# Point defects in crystals that contain chlorine: calculated change in volume per atom and distance to the site's neighbours

The table below collects the calculated change in volume per atom and distance to the site's neighbours of 11 point defects in crystals that contain chlorine, obtained with SevenNet-0+D3(BJ) in SevenNet.

| crystal | crystal structure | defect | change in volume (%) | mean distance to neighbours (Å) |
|---|---|---|---|---|
| CsCl | rock salt | Te-doped, cell of 32 atoms | 2.76 | 3.5802 |
| Na4BrCl3 | Immm | 8.33% Se, −0.75% biaxial strain in the (100) plane | 0.90 | 2.8711 |
| Cs3P2Cl9 | P-3m1 | As-doped, cell of 28 atoms | 0.85 | 2.4576 |
| CsMgCl3 | P6_3/mmc | S-doped, cell of 30 atoms | 0.69 | 2.5053 |
| TiAsCl | P3m1 | 11.1% S, −1% biaxial strain in the (0001) plane | 0.67 | 2.4175 |
| K4BrCl3 | R-3m | S-doped, cell of 32 atoms | 0.11 | 3.1439 |
| LiNbCl6 | R-3 | Ta-doped, cell of 32 atoms | -0.03 | 2.3614 |
| CdCl2 | R-3m | In-doped, cell of 36 atoms | -0.03 | 2.5741 |
| RbNiCl3 | P6_3/mmc | Cu-doped, cell of 30 atoms | -0.17 | 2.4617 |
| MgCl2 | R-3m | 12.5% Se, +2% biaxial strain in the (0001) plane | -0.68 | 2.6978 |
| ScCl3 | R-3 | 25% Zr | -1.65 | 2.5145 |

Here the change in volume per atom and the distance to the site's neighbours appear to vary independently of each other. Of the crystals listed, Te-doped CsCl has the largest change in volume per atom, 2.76 %, and ScCl3 with 25% Zr the smallest, -1.65 %. The 3 crystals that contain caesium have a mean change in volume per atom of 1.43 %, the others one of -0.11 %.